Calculation record: minimum direct gaps of crystals that contain chlorine

The following table holds the minimum direct gaps of 11 crystals that contain chlorine. The values come from calculations in ABINIT 10.8.3 with PBEsol. The structures used here come from a prior relaxation with PBE. The mean atomic mass is taken from the formula, not calculated.

| crystal | minimum direct gap (eV) | mean atomic mass (u) |
|---|---|---|
| Cs5ICl4 (P4/mmm) | 3.97 | 93 |
| LaCl3 (P6_3/m) | 3.90 | 61 |
| In2BrCl (P4/mmm) | 1.02 | 86 |
| K5ICl4 (P4/mmm) | 3.74 | 46 |
| Rb5ICl4 (P4/mmm) | 3.76 | 70 |
| Be2AlN2Cl (P-6m2) | 1.96 | 18 |
| CsPbCl3 (cubic perovskite) | 2.07 | 89 |
| ScBe2N2Cl (P-6m2) | 1.05 | 21 |
| YBe2N2Cl (P-6m2) | 1.55 | 28 |
| CsPbBr2Cl (P4/mmm) | 1.71 | 107 |
| TlClO4 (F-43m) | 4.51 | 51 |

The minimum direct gap ranges from 1.02 eV for In2BrCl to 4.51 eV for TlClO4. Within this table, knowing the mean atomic mass of a crystal does not indicate its minimum direct gap. Averaged over the 3 crystals that contain iodine, the minimum direct gap is 3.82 eV. For the remaining crystals it is 2.22 eV. The series K5ICl4 3.74 eV, Rb5ICl4 3.76 eV, Cs5ICl4 3.97 eV varies a single element down its group. Each step raises the minimum direct gap.